The following table gathers 18 germanium-doped crystals, together with their change in volume per atom, distance to the site's neighbours and substitution energy as calculated at the PBEsol level in the unnamed plane-wave code.

| crystal | crystal structure | defect | change in volume (%) | mean distance to neighbours (Å) | substitution energy (eV) |
|---|---|---|---|---|---|
| Co | hcp | Ge-doped, cell of 36 atoms | 0.5 | 2.4864 | −0.6 |
| TiAl | P4/mmm | Ge-doped, cell of 32 atoms | −0.4 | 2.7983 | −0.5 |
| Cu3Sn | P6_3/mmc | Ge-doped, cell of 24 atoms | −1.8 | 2.6362 | 0.1 |
| ZrHfSi2 | P2_1/m | Ge-doped, cell of 32 atoms | 0.4 | 2.7152 | 0.3 |
| Al7AgPt5Ru2 | Cm | Ge-doped, cell of 45 atoms | 0.0 | 2.8285 | 0.5 |
| InTe | rock salt | Ge-doped, cell of 32 atoms | −0.7 | 3.0058 | 0.5 |
| Hf2Ni2Si3 | Cmcm | Ge-doped, cell of 28 atoms | 0.6 | 2.3615 | 0.5 |
| In2SbAs | R3m | Ge-doped, cell of 28 atoms | −1.6 | 2.6028 | 0.6 |
| HgTe | zinc blende | Ge-doped, cell of 32 atoms | 0.5 | 2.8564 | 0.9 |
| Sr2As | I4/mmm | Ge-doped, cell of 30 atoms | 0.2 | 3.3085 | 1.1 |
| RuWSi | P-62m | Ge-doped, cell of 27 atoms | 0.6 | 2.3806 | 1.1 |
| CdSiAs2 | I-42d | Ge-doped, cell of 32 atoms | 0.2 | 2.4946 | 1.1 |
| In3As2P | Pmm2 | Ge-doped, cell of 24 atoms | 0.7 | 2.5993 | 1.2 |
| Th4AsP3 | Im-3m | Ge-doped, cell of 32 atoms | 0.2 | 3.0521 | 1.4 |
| Cu2ZnSnS4 | I-4 | Ge-doped, cell of 32 atoms | 2.2 | 2.5566 | 2.1 |
| ZrHfC2 | R-3m | Ge-doped, cell of 64 atoms | 1.6 | 2.4809 | 2.9 |
| TaC | rock salt | Ge-doped, cell of 54 atoms | 2.1 | 2.4287 | 4.1 |
| SiC | P6_3mc | Ge-doped, cell of 48 atoms | 3.4 | 2.1492 | 4.7 |

There is a general tendency in the table for the change in volume per atom to increase as the substitution energy increases. You can see an exception in Ge-doped In2SbAs and Ge-doped Co: Ge-doped In2SbAs has the higher substitution energy of the two, 0.6 eV compared with −0.6 eV, and still its change in volume per atom (−1.6 %) is smaller than that of Ge-doped Co (0.5 %).